### Calculated surface energy and mean nearest-neighbour distance of films with (11-20) faces that contain oxygen

This section treats 15 films with (11-20) faces that contain oxygen. The table gives their surface energy and mean nearest-neighbour distance, each computed with MACE-MPA-0 in MACE.

| crystal | crystal structure | film | surface energy (J/m²) | mean nearest-neighbour distance (Å) |
|---|---|---|---|---|
| LiO(11-20) | P6_3/mmc | 4.7 Å | 0.878 | 1.762 |
| AlCuO2(11-20) | P6_3/mmc | 4.3 Å | 1.378 | 1.817 |
| TiAlO3(11-20) | R3c | 9.9 Å | 1.202 | 1.873 |
| ScGaCu2O4(11-20) | P-3m1 | 4.6 Å | 0.996 | 1.877 |
| TiSbO3(11-20) | R3m | 8.5 Å | 0.066 | 1.899 |
| PrCuO2(11-20) | R-3m | 3.7 Å | 0.709 | 1.913 |
| MgZnO2(11-20) | P3m1 | 6.5 Å | 1.130 | 1.934 |
| Zn3CdO4(11-20) | P3m1 | 5.0 Å | 0.787 | 1.960 |
| TaAgO3(11-20) | R-3c | 5.5 Å | 0.436 | 1.966 |
| Na2TaNbO6(11-20) | R-3 | 8.2 Å | 1.016 | 2.010 |
| LaGaO3(11-20) | R-3c | 5.6 Å | 0.842 | 2.014 |
| RhAgO2(11-20) | R-3m | 4.7 Å | 1.107 | 2.021 |
| CaSb2O6(11-20) | P-31m | 10.5 Å | 1.264 | 2.024 |
| SrCeO3(11-20) | P3m1 | 5.8 Å | 0.842 | 2.226 |
| NaLaO2(11-20) | R-3m | 7.3 Å | 0.966 | 2.276 |

NaLaO2(11-20) shows the largest mean nearest-neighbour distance in the table (2.276 Å), while LiO(11-20) shows the smallest (1.762 Å). The mean nearest-neighbour distance does not follow the surface energy in any evident way here.